**Crystals that contain niobium and their calculated maximum zone-centre phonon frequency without LO shift, longitudinal speed of sound and shear modulus**

This brief covers 18 crystals that contain niobium. Their maximum zone-centre phonon frequency without LO shift, longitudinal speed of sound and shear modulus, as listed in the table, were calculated with SevenNet-l3i5 in SevenNet.

| crystal | structure | max. phonon at Γ, no LO shift (cm⁻¹) | longitudinal speed of sound (km/s) | shear modulus (GPa) |
|---|---|---|---|---|
| GdNbSe4 | C2/c | 266 | 3.6 | 18.2 |
| Li4NbZn3O8 | R-3m | 631 | 5.3 | 28.9 |
| ScNbPb2O6 | Amm2 | 690 | 4.4 | 38.0 |
| Hf3NbO8 | Amm2 | 674 | 4.9 | 38.6 |
| CaTaNb2O6 | Amm2 | 644 | 5.4 | 40.5 |
| TiNbAl4 | Amm2 | 343 | 6.4 | 41.8 |
| NbCrC | P3m1 | 561 | 6.3 | 51.0 |
| SrNb2PbO6 | P4/mmm | 561 | 6.0 | 63.9 |
| NbSiC2 | R3m | 728 | 7.6 | 66.9 |
| Hf2NbMoN4 | I-4m2 | 563 | 5.8 | 68.8 |
| TiNbC | P3m1 | 577 | 6.0 | 69.4 |
| Ba2SrNb3O9 | Cmmm | 545 | 6.6 | 74.1 |
| Nb5Al2C3 | R-3m | 600 | 6.7 | 78.9 |
| Hf2NbAlN4 | I-4m2 | 554 | 6.2 | 86.2 |
| Hf2NbO6 | P-3m1 | 559 | 6.4 | 96.4 |
| Nb5MoC3N3 | P3m1 | 774 | 7.2 | 106.9 |
| TaNbN2 | P321 | 656 | 6.3 | 121.0 |
| TaNbN2 | Pmma | 693 | 6.8 | 161.4 |

Within this set, the maximum zone-centre phonon frequency without LO shift shows no consistent dependence on the longitudinal speed of sound. TiNbAl4 (longitudinal speed of sound 6.4 km/s, maximum zone-centre phonon frequency without LO shift 343 cm⁻¹) and TaNbN2 (P321) (longitudinal speed of sound 6.3 km/s, maximum zone-centre phonon frequency without LO shift 656 cm⁻¹) are nearly matched in the first property and distinct in the second. Averaged over the 3 crystals that contain aluminium, the maximum zone-centre phonon frequency without LO shift is 499 cm⁻¹. For the remaining crystals the mean is 608 cm⁻¹.